This section reports calculated change in volume per atom, density of states near the Fermi level and distance to the site's neighbours for 14 point defects in crystals that contain boron. All values come from r2SCAN calculations carried out in VASP 6.6.1.

```
crystal    crystal structure                      defect  change in volume (%)  DOS within 0.4 eV of the Fermi level (states/eV per atom)  mean distance to neighbours (Å)
MoB2                  P6/mmm  Cl-doped, cell of 24 atoms                  10.2                                                      0.386                             2.39
NbB2                  P6/mmm                    12.5% Al                   9.4                                                      0.330                             2.03
KB6                    Pm-3m  Se-doped, cell of 28 atoms                   4.9                                                      0.108                             2.07
LaNiBN                P4/nmm                       25% F                   2.5                                                      0.441                             2.41
WB2                 P6_3/mmc  Cl-doped, cell of 48 atoms                   2.4                                                      0.285                             2.30
AlB3Sb2P2               Cmm2  Se-doped, cell of 32 atoms                   2.2                                                      0.114                             2.47
AlBSb2                   R3m  Zn-doped, cell of 28 atoms                   1.9                                                      0.144                             2.63
Ni2B                  I4/mcm  Zn-doped, cell of 24 atoms                   1.4                                                      0.556                             2.48
RuRe2B2               P4/mbm                       25% W                   0.9                                                      0.506                             2.65
LaIr3B2               P6/mmm                      25% Ba                   0.3                                                      0.251                             3.22
YB6                    Pm-3m  Zr-doped, cell of 28 atoms                   0.1                                                      0.120                             3.06
HfB2                  P6/mmm                    12.5% Mg                  -0.3                                                      0.120                             2.50
YNi4B                 P6/mmm                       25% C                  -0.4                                                      0.548                             1.98
LaB6                   Pm-3m  Zr-doped, cell of 28 atoms                  -0.9                                                      0.132                             3.09
```

The highest density of states near the Fermi level in the table belongs to Zn-doped Ni2B (0.556 states/eV per atom). The lowest density of states near the Fermi level belongs to Se-doped KB6 (0.108 states/eV per atom). In this table the distance to the site's neighbours and the density of states near the Fermi level vary without any obvious connection to one another. Splitting the table, the 3 entries that contain nickel average 0.515 states/eV per atom in density of states near the Fermi level, compared with 0.227 states/eV per atom for the others. A near match in distance to the site's neighbours, 2.48 Å for Zn-doped Ni2B and 2.50 Å for HfB2 with 12.5% Mg, does not carry over to the density of states near the Fermi level, which is 0.556 states/eV per atom and 0.120 states/eV per atom respectively.